The table collects calculated change in volume per atom, substitution energy, distance to the site's neighbours and maximum gap near the Fermi level for 11 phosphorus-doped crystals that contain tin. The method was r2SCAN, and the unnamed program.

| crystal | crystal structure | defect | change in volume (%) | substitution energy (eV) | mean distance to neighbours (Å) | max. gap near the Fermi level (eV) |
|---|---|---|---|---|---|---|
| ZnSnAs2 | I-42d | P-doped, cell of 32 atoms | −0.70 | 0.0 | 2.4693 | 0.376 |
| ZnIn2SnAs4 | I-42m | P-doped, cell of 32 atoms | −0.66 | 0.0 | 2.5257 | 0.225 |
| Nb2FePtSn2 | I-42d | P-doped, cell of 24 atoms | −1.89 | 0.2 | 2.7780 | 0.686 |
| Ga4SnSb2Te | I-42m | P-doped, cell of 32 atoms | −2.77 | 0.4 | 2.4242 | 0.469 |
| ZrPdSn | half-Heusler | P-doped, cell of 24 atoms | −1.76 | 0.6 | 2.6512 | 0.575 |
| IrSnSe | P2_1/c | P-doped, cell of 36 atoms | −1.13 | 0.7 | 2.4810 | 0.225 |
| Ge2SnTe2Se | Cm | P-doped, cell of 24 atoms | −4.21 | 0.7 | 2.8609 | 0.244 |
| CdCu2SnS4 | I-42m | P-doped, cell of 32 atoms | 0.11 | 1.3 | 2.3593 | 0.301 |
| Si5SnC6 | P3m1 | P-doped, cell of 48 atoms | 2.35 | 2.2 | 2.1848 | 0.422 |
| Zn4SiSnO8 | F-43m | P-doped, cell of 56 atoms | 2.63 | 5.8 | 2.1860 | 0.800 |
| SnO2 | Pa-3 | P-doped, cell of 24 atoms | 8.23 | 6.2 | 2.1693 | 0.684 |

There is a tendency for distance to the site's neighbours and change in volume per atom to run in opposite directions: a larger distance to the site's neighbours generally comes with a smaller change in volume per atom. Compare P-doped ZnIn2SnAs4 with P-doped Ga4SnSb2Te. The distance to the site's neighbours of P-doped ZnIn2SnAs4 is 2.5257 Å, that of P-doped Ga4SnSb2Te 2.4242 Å, and yet the change in volume per atom of P-doped ZnIn2SnAs4 (−0.66 %) is larger than that of P-doped Ga4SnSb2Te (−2.77 %). No crystal in the table exceeds P-doped Ge2SnTe2Se in distance to the site's neighbours, which reaches 2.8609 Å there, and none falls below P-doped SnO2, at 2.1693 Å.

Defect energies here refer to neutral defects, where atoms are exchanged with the pure elements.